Films that contain sulfur: ionisation energy and band gap

This table covers ionisation energy and band gap for 11 films that contain sulfur. The numbers come from calculations. They were run in GPAW with rSCAN. The structures came from an earlier relaxation. That relaxation used PBEsol.

| crystal | crystal structure | film | ionisation energy (eV) | band gap (eV) |
|---|---|---|---|---|
| BaCu2S2(100) | I4/mmm | 7.7 Å | 3.852 | 0.686 |
| In2CS(11-20) | R3m | 7.6 Å | 5.120 | 0.784 |
| Zn3Te2S(11-20) | P3m1 | 6.2 Å | 5.722 | 2.062 |
| CuAsS(010) | Pnma | 5.6 Å | 5.134 | 1.075 |
| GaInTeS(100) | Pmn2_1 | 8.2 Å | 5.637 | 0.634 |
| LiGaS2(10-10) | P-3m1 | 18.3 Å | 6.669 | 1.703 |
| ZnHgSeS(11-20) | P3m1 | 8.0 Å | 5.947 | 1.681 |
| GeS2(110) | I-42d | 9.8 Å | 6.962 | 2.263 |
| ZnSiCS(11-20) | – | 8 Å, S at the surface | 5.002 | 1.008 |
| Zn3Se2S(100) | Cmc2_1 | 17.6 Å | 6.172 | 2.516 |
| InCuTeS(11-20) | R3m | 4.2 Å | 5.257 | 1.351 |

Among these crystals, Zn3Se2S(100) has the largest band gap. GaInTeS(100) has the smallest one. The band gap tends to follow the ionisation energy. Crystals whose ionisation energy is higher mostly have a band gap that is larger.

An exception is GaInTeS(100) compared with ZnSiCS(11-20). Its ionisation energy is higher: 5.637 eV versus 5.002 eV. Its band gap is smaller: 0.634 eV versus 1.008 eV. The ionisation energy of Zn3Te2S(11-20) is 5.722 eV. The ionisation energy of GaInTeS(100) is 5.637 eV, nearly the same. The band gap is 2.062 eV for Zn3Te2S(11-20) and 0.634 eV for GaInTeS(100).